Crystals that contain scandium and their calculated minimum direct gap and effective hole mass

Calculations with LDA in FLEUR supply the minimum direct gap and effective hole mass of the 9 crystals that contain scandium shown below. All structures used here were first relaxed with PBEsol. It should be understood that the mean atomic mass follows from the formula and is not a calculated result.

| crystal | structure | mean atomic mass (u) | minimum direct gap (eV) | hole mass (mₑ) |
|---|---|---|---|---|
| Sc2AlInN4 | Pmmm | 36 | 0.75 | 0.4 |
| ScIn2N3 | P-3m1 | 53 | 1.24 | 0.4 |
| Y2ScGaN4 | R3m | 44 | 1.28 | 0.6 |
| YSc2Ga2N5 | R3m | 39 | 1.35 | 0.7 |
| ScInN2 | R3m | 47 | 1.37 | 1.0 |
| ScInN2 | Pmmn | 47 | 1.88 | 0.6 |
| ScInN2 | I-42d | 47 | 2.32 | 1.6 |
| ScTaO4 | Cmmm | 48 | 2.52 | 2.0 |
| ScAl2GaN4 | Cm | 28 | 3.29 | 0.7 |

At the upper end of the range in minimum direct gap stands ScAl2GaN4, with 3.29 eV. At the lower end stands Sc2AlInN4, with 0.75 eV. Taken as a whole, the table shows a larger effective hole mass for crystals whose minimum direct gap is larger. The tendency does not hold for ScInN2 (Pmmn) and YSc2Ga2N5. With a minimum direct gap of 1.88 eV, ScInN2 (Pmmn) lies above YSc2Ga2N5 at 1.35 eV, yet the effective hole mass of ScInN2 (Pmmn) is smaller, with 0.6 mₑ against 0.7 mₑ.